For this report, the effective hole mass and band gap of 14 crystals that contain tantalum were calculated with LDA using GPAW, and the results are collected in the following table. The geometries were not relaxed as part of these calculations, but had been relaxed beforehand with PBE. The mean atomic mass is included for comparison, and it is obtained from the chemical formula rather than from the calculations.

```
crystal	hole mass (mₑ)	mean atomic mass (u)	band gap (eV)
TaPb2BiO6 (Amm2)	0.680	90	1.701
ScTaPb2S6 (Pmma)	0.837	83	0.344
TaFeSb (half-Heusler)	0.972	120	0.807
TaNbS5 (Cm)	0.980	62	0.510
TaNbSe5 (Cm)	1.115	96	0.436
LuTaPb2O6 (R3)	1.117	87	1.690
LuTaO4 (P-4m2)	1.526	70	1.994
TaAgO3 (cubic perovskite)	1.619	67	1.493
Na2TaNbO6 (P4/m)	1.655	42	1.829
NaLiTaNbO6 (C2)	1.978	40	3.783
TaSbO5 (Amm2)	2.001	55	0.933
ScTa2AlO8 (Imm2)	2.076	47	2.583
TaNbAl2N4O2 (P1)	2.101	42	2.753
LuScTa2O8 (Imm2)	2.525	59	3.057
```

In most cases, the crystals with a larger effective hole mass are the ones whose mean atomic mass is lower, so the two properties tend to change in opposite directions. An example that breaks the trend is LuScTa2O8, whose effective hole mass of 2.525 mₑ is larger than the 1.978 mₑ of NaLiTaNbO6, but whose mean atomic mass of 59 u is higher than the 40 u of NaLiTaNbO6. The crystals TaNbSe5 and ScTaPb2S6 break the pattern as well, since TaNbSe5 combines the larger effective hole mass of the two (1.115 mₑ vs. 0.837 mₑ) with a higher mean atomic mass (96 u vs. 83 u). The effective hole mass ranges from 0.680 mₑ for TaPb2BiO6, which has the smallest effective hole mass, up to 2.525 mₑ for LuScTa2O8, which has the largest effective hole mass. With an effective hole mass of 0.972 mₑ, TaFeSb is very close to TaNbS5 at 0.980 mₑ, yet the mean atomic mass of TaFeSb is 120 u compared with 62 u for TaNbS5. A mean effective hole mass of 0.878 mₑ is found for the 3 crystals that contain lead, against 1.686 mₑ for all the others.